# Computed defect formation energy, maximum gap near the Fermi level and outward shift of the neighbours for a set of point defects in crystals that contain germanium

Using VASP at the PBEsol level, the defect formation energy, maximum gap near the Fermi level and outward shift of the neighbours were computed for 10 point defects in crystals that contain germanium, and the table below reports them.

```
crystal    crystal structure                                              defect  defect formation energy (eV)  max. gap near the Fermi level (eV)  mean outward shift of neighbours (Å)
SiGeO4                  P2_1                 Si-on-Ge antisite, cell of 24 atoms                          −3.5                                4.41                                 −0.12
YNbGe2O8                 I-4          Ge vacancy (site 2 of 2), cell of 23 atoms                          10.7                                2.23                                  0.25
In2SiGeO7                 Cm                        In vacancy, cell of 32 atoms                           9.6                                2.12                                  0.32
SiGe2SnO8               Cmmm                 Sn-on-Ge antisite, cell of 24 atoms                           0.6                                2.01                                  0.10
Ge2SiN4                I-42d                        Si vacancy, cell of 27 atoms                          10.8                                1.75                                  0.06
GeO2                  P3_121                        Ge vacancy, cell of 26 atoms                          12.0                                1.64                                 −0.21
SiGe4SnN8               C2/m   Sn-on-Ge antisite (4-fold site), cell of 28 atoms                           0.7                                1.56                                  0.11
Si3Ge3N8                  R3          N vacancy (next to 3 Ge), cell of 27 atoms                           2.7                                1.55                                 −0.13
Si13Ge                    Cm  Ge-on-Si antisite (site 1 of 13), cell of 42 atoms                           0.0                                0.47                                  0.04
GeSn3O8                 P2/m           O vacancy (site 1 of 4), cell of 23 atoms                           4.2                                0.28                                 −0.04
```

Of the crystals in the table, the Ge vacancy in GeO2 has the highest defect formation energy, at 12.0 eV, and the Si-on-Ge antisite in SiGeO4 the lowest defect formation energy, at −3.5 eV. In this table, outward shift of the neighbours and defect formation energy show no clear relation to each other. Averaged over the 7 crystals that contain silicon, the defect formation energy is 3.0 eV. For the rest of the table the mean is 9.0 eV.

Each defect is neutral, and its energy is for atoms exchanged with the pure elements.